We ran PBEsol calculations in SIESTA on 6 films with (110) faces that contain aluminium and collected their density of states near the Fermi level and maximum atomic spin moment in the table below. Keep in mind that the geometries were taken from a PBE relaxation done beforehand.

\begin{tabular}{lrrrr}
\hline
crystal & crystal structure & film & DOS within 0.2 eV of the Fermi level (states/eV per atom) & max. spin moment of an atom (μB) \\
\hline
Mn4Al6Co5Ni5(110) & – & 10 Å, Mn at the surface & 0.7 & 3.629 \\
Mn2ZnAl(110) & P4/mmm & 7.7 Å & 0.9 & 3.416 \\
AlFe(110) & CsCl type & 10.2 Å & 1.0 & 2.051 \\
Al6Co5Ni5Cu4(110) & – & 10 Å, Cu at the surface & 0.8 & 1.197 \\
AlCoCu(110) & half-Heusler & 3.9 Å & 1.0 & 1.108 \\
Al2CoNi(110) & P4/mmm & 6.1 Å & 0.6 & 0.207 \\
\hline
\end{tabular}

Plotting the density of states near the Fermi level against the maximum atomic spin moment for this set gives no clear pattern. The maximum atomic spin moment ranges from 0.207 μB for Al2CoNi(110) up to 3.629 μB for Mn4Al6Co5Ni5(110).